### Crystals of three elements: formation energy and band gap

For 8 crystals of three elements the calculated formation energy and band gap are given below. The calculations used PBEsol+D3(BJ) and were run in GPAW 26.7.0.

```
crystal   structure  formation energy (eV/atom)  band gap (eV)
NaInH4         R-3m                        0.17          0.000
K2BrCl         R-3m                       −2.07          4.707
Ga3Sb2As      P-4m2                       −0.12          0.211
Ga2AsP       Pmn2_1                       −0.30          1.151
HgPbS2         R-3m                       −0.42          0.000
CdHgS2        P-4m2                       −0.47          0.271
Ag2AuSn       P-3m1                        0.02          0.000
AlGa2N3      Cmc2_1                       −0.90          2.628
```

- Of all entries, NaInH4 shows the highest formation energy (0.17 eV/atom) and K2BrCl the lowest (−2.07 eV/atom).
- Broadly, a higher formation energy comes with a smaller band gap in this table, although the pattern is not strict.
- Compare Ga3Sb2As and HgPbS2: formation energy −0.12 eV/atom and −0.42 eV/atom, band gap 0.211 eV and 0.000 eV. Here the crystal with the higher formation energy has the larger band gap, against the trend.